**A comparison of formation energy, lattice parameter a and density of states near the Fermi level across crystals of space group P2_13**

For this report I calculated the formation energy, lattice parameter a and density of states near the Fermi level of 10 crystals of space group P2_13, using PBE in VASP, and the results are gathered in the table below. The mean atomic mass is fixed by the formula, so it is not one of the calculated results.

\begin{tabular}{lrrrr}
\hline
crystal & formation energy (eV/atom) & a (Å) & mean atomic mass (u) & DOS within 0.2 eV of the Fermi level (states/eV per atom) \\
\hline
CrSi & -0.2865 & 4.5930 & 40 & 1.028 \\
AlNi & -0.6378 & 4.6258 & 43 & 0.312 \\
NiSi & -0.4065 & 4.5184 & 43 & 0.342 \\
NiGe & -0.1701 & 4.7343 & 66 & 0.426 \\
AlPd & -0.9039 & 4.9047 & 67 & 0.264 \\
PdSi & -0.3692 & 4.8807 & 67 & 0.331 \\
AlPt & -1.0426 & 4.9151 & 111 & 0.180 \\
PtSi & -0.4731 & 4.9569 & 112 & 0.240 \\
GaHg & 0.0946 & 5.7086 & 135 & 0.449 \\
HgPd & -0.0832 & 5.3164 & 154 & 0.428 \\
\hline
\end{tabular}

The density of states near the Fermi level is highest for CrSi, at 1.028 states/eV per atom, and lowest for AlPt, at 0.180 states/eV per atom. There is a general tendency for the formation energy to be higher where the density of states near the Fermi level is higher. CrSi and HgPd are a case where the tendency fails, since CrSi has the higher density of states near the Fermi level (1.028 states/eV per atom compared with 0.428 states/eV per atom) but a formation energy that is lower (−0.2865 eV/atom compared with −0.0832 eV/atom). The 3 crystals that contain aluminium have a mean density of states near the Fermi level of 0.252 states/eV per atom, whereas the others have a mean of 0.463 states/eV per atom.